# Computed distance to the site's neighbours and maximum gap near the Fermi level for a set of arsenic-doped crystals that contain selenium

The table lists the distance to the site's neighbours and maximum gap near the Fermi level of 9 arsenic-doped crystals that contain selenium, which I calculated with r2SCAN+D3(BJ) in the unnamed code.

| crystal | crystal structure | defect | mean distance to neighbours (Å) | max. gap near the Fermi level (eV) |
|---|---|---|---|---|
| Bi2Sb2Te3Se3 | R3m | As-doped, cell of 40 atoms | 2.74 | 0.2 |
| Sb2Te2Se | R-3m | As-doped, cell of 65 atoms | 2.92 | 0.2 |
| Sb2TeSe2 | R3m | As-doped, cell of 35 atoms | 2.91 | 0.5 |
| Se | P3_121 | As-doped, cell of 27 atoms | 2.42 | 0.5 |
| In2SeS | R3m | As-doped, cell of 32 atoms | 2.58 | 0.6 |
| AlCuSeS | Cm | As-doped, −2.25% biaxial strain in the (11-20) plane, cell of 36 atoms | 2.40 | 0.8 |
| Sb2Se3 | Pnma | As-doped, cell of 40 atoms | 2.69 | 0.9 |
| Cd2SeS | P-4m2 | As-doped, cell of 32 atoms | 2.58 | 1.0 |
| AgBiP2Se6 | R-3 | As-doped, cell of 40 atoms | 2.27 | 1.1 |

Broadly, the maximum gap near the Fermi level falls as the distance to the site's neighbours rises across the table, though not in every case. One exception is As-doped Sb2Se3: its distance to the site's neighbours is larger than that of As-doped Se (2.69 Å against 2.42 Å), yet its maximum gap near the Fermi level is larger (0.9 eV against 0.5 eV). Taking the 3 crystals that contain tellurium separately, I get a mean distance to the site's neighbours of 2.86 Å. The other crystals average 2.49 Å.